# Maximum shift of a host atom, outward shift of the neighbours and defect formation energy of point defects in crystals that contain selenium

Calculations with PBE+D3(BJ), run in VASP 6.6.1, provide the maximum shift of a host atom, outward shift of the neighbours and defect formation energy of the 11 point defects in crystals that contain selenium in the table below.

| crystal | crystal structure | defect | max. shift of a host atom (Å) | mean outward shift of neighbours (Å) | defect formation energy (eV) |
|---|---|---|---|---|---|
| TaMoSe2S2 | P3m1 | Se-on-S antisite (next to 3 Mo), cell of 24 atoms | 0.028 | 0.03 | 0.40 |
| Sn2Se3S | P3m1 | S vacancy, cell of 23 atoms | 0.655 | 0.04 | 1.59 |
| WMoSe2S2 | P3m1 | Se vacancy (next to 3 W), cell of 23 atoms | 0.079 | -0.06 | 2.95 |
| BiSb3Te5Se | R3m | Te-on-Sb antisite (site 2 of 3), cell of 30 atoms | 0.152 | 0.02 | 0.83 |
| Nb2W2Se5S3 | P3m1 | Se-on-S antisite (site 3 of 3), cell of 36 atoms | 0.050 | 0.04 | 0.53 |
| ZrHf3Te2Se6 | Pm | Se vacancy (site 1 of 6), cell of 23 atoms | 0.080 | 0.06 | 3.89 |
| HfTi4Se10 | P-3m1 | Ti vacancy (site 1 of 2), cell of 44 atoms | 0.147 | -0.11 | 5.91 |
| Hf4TeSe6S | Pm | Se vacancy (site 2 of 6), cell of 23 atoms | 0.103 | 0.05 | 3.87 |
| W3MoSe7S | P3m1 | W vacancy (site 1 of 3), cell of 35 atoms | 0.067 | -0.06 | 4.87 |
| GaIn5Te2Se4 | P3m1 | Se-on-Te antisite (site 2 of 2), cell of 36 atoms | 0.086 | -0.09 | -0.56 |
| TaNbW2Se8 | Pmm2 | Nb-on-W antisite (site 1 of 2), cell of 24 atoms | 0.029 | 0.03 | -0.91 |

Of all entries, the Se vacancy in ZrHf3Te2Se6 has the largest outward shift of the neighbours, at 0.06 Å, and the Ti vacancy in HfTi4Se10 the smallest outward shift of the neighbours, at -0.11 Å. We find no clear pattern between the outward shift of the neighbours and the maximum shift of a host atom in these crystals. All defects here carry no charge, and their energies assume that atoms are exchanged with the pure elements.